Calculated ionisation energy and minimum direct gap of films with (001) faces

For 20 films with (001) faces, ionisation energy and minimum direct gap were calculated with HSE06@PBE, using GPAW 26.7.0. All geometries come from an earlier relaxation with PBE.

```
crystal,crystal structure,film,ionisation energy (eV),minimum direct gap (eV)
SnF2(001),P4_12_12,10.6 Å,6.5,4.369
Bi2Se3(001),Pnma,17.1 Å,5.7,1.674
HfO2(001),rutile,6.4 Å,7.7,5.774
ZnAs(001),Pbca,3.8 Å,5.1,1.984
ZrHfO4(001),P2_1,10.6 Å,5.5,4.131
Si3Ge(001),C2/m,"20.0 Å, H-capped",4.9,1.637
GeO2(001),P4_32_12,5.5 Å,9.5,3.736
CaWO4(001),I4_1/a,5.8 Å,8.8,6.115
CaSe(001),rock salt,14.9 Å,5.4,3.327
MgO(001),Pm-3n,9.4 Å,5.6,2.103
PbSe(001),rock salt,12.4 Å,4.8,1.402
Si(001),C2/m,"11.1 Å, H-capped",5.4,2.041
KBr(001),rock salt,13.4 Å,6.5,5.194
YNbO4(001),P2/c,10.6 Å,8.4,5.589
SiO2(001),rutile,12.1 Å,8.2,4.405
Li2CO3(001),C2/c,8.7 Å,7.5,6.876
SrTe2(001),Pa-3,4.0 Å,5.0,2.249
Na4SnS4(001),P-42_1c,7.0 Å,6.6,3.035
ZnO(001),rock salt,4.3 Å,6.6,3.540
BaO2(001),I4/mmm,6.9 Å,5.7,4.246
```

A larger minimum direct gap is mostly found in crystals whose ionisation energy is higher. Compare GeO2(001) and KBr(001): the ionisation energy is higher for GeO2(001) (9.5 eV, against 6.5 eV), but the minimum direct gap is smaller (3.736 eV, against 5.194 eV). The ionisation energy is highest for GeO2(001), at 9.5 eV, and lowest for PbSe(001), at 4.8 eV.